### Computed volume per atom, band gap and density for crystals of space group P31m that contain nitrogen

The volume per atom, band gap and density shown here for 9 crystals of space group P31m that contain nitrogen come from LDA calculations run in VASP 6.6.1.

| crystal | volume per atom (Å³) | band gap (eV) | density (g/cm³) |
|---|---|---|---|
| HfWN | 13.025 | 0.0 | 15.992 |
| HfWCN | 10.833 | 0.0 | 14.882 |
| In5BN6 | 13.040 | 0.2 | 7.099 |
| Sc3Al3In5BN12 | 12.572 | 1.1 | 5.332 |
| Sc3Al3Ga5BN12 | 11.036 | 2.4 | 4.660 |
| Al5GaN6 | 10.410 | 4.0 | 3.837 |
| AlB5N6 | 6.429 | 4.9 | 3.553 |
| Al5BN6 | 9.423 | 4.6 | 3.374 |
| Al6AsP2N3 | 14.984 | 0.0 | 3.147 |

There is a general tendency here: the volume per atom is mostly smaller where the band gap is larger. In5BN6 and HfWCN go against the trend. With 0.2 eV against 0.0 eV, In5BN6 has the larger band gap, yet its volume per atom of 13.040 Å³ is larger than the 10.833 Å³ of HfWCN.